Computed values of longitudinal speed of sound and shear modulus for crystals of two elements

Calculations with PBE in CP2K give the longitudinal speed of sound and shear modulus listed below for 16 crystals of two elements.

```
crystal    structure  longitudinal speed of sound (km/s)  shear modulus (GPa)
TiMo3          Pm-3n                                 5.9                62.76
YGa3      Cu3Au type                                 4.3                36.60
CoSi           P2_13                                 7.4               115.24
TiCo       CsCl type                                 5.2                61.46
InP        NiAs type                                 4.3                22.67
WPb2          P6_422                                 3.0                29.16
GaP             R-3m                                 5.8                49.07
HgPt          P4/mmm                                 3.3                33.46
SrH2        fluorite                                 4.9                25.82
Au3Pd     Cu3Au type                                 3.3                26.17
CdO      zinc blende                                 4.3                17.85
ScH2        fluorite                                 8.2                68.98
Nb3W          P4/mmm                                 4.8                38.39
PtGe       CsCl type                                 3.4                10.47
ZnO         wurtzite                                 5.8                40.22
SnO2            Pbcn                                 6.2                75.78
```

The longitudinal speed of sound ranges from 3.0 km/s for WPb2 to 8.2 km/s for ScH2. The longitudinal speed of sound broadly follows the shear modulus: where the shear modulus is higher, the longitudinal speed of sound is mostly higher too. The tendency does not hold for every pair. For WPb2, the shear modulus is higher than for CdO (29.16 GPa and 17.85 GPa), but the longitudinal speed of sound is lower (3.0 km/s and 4.3 km/s).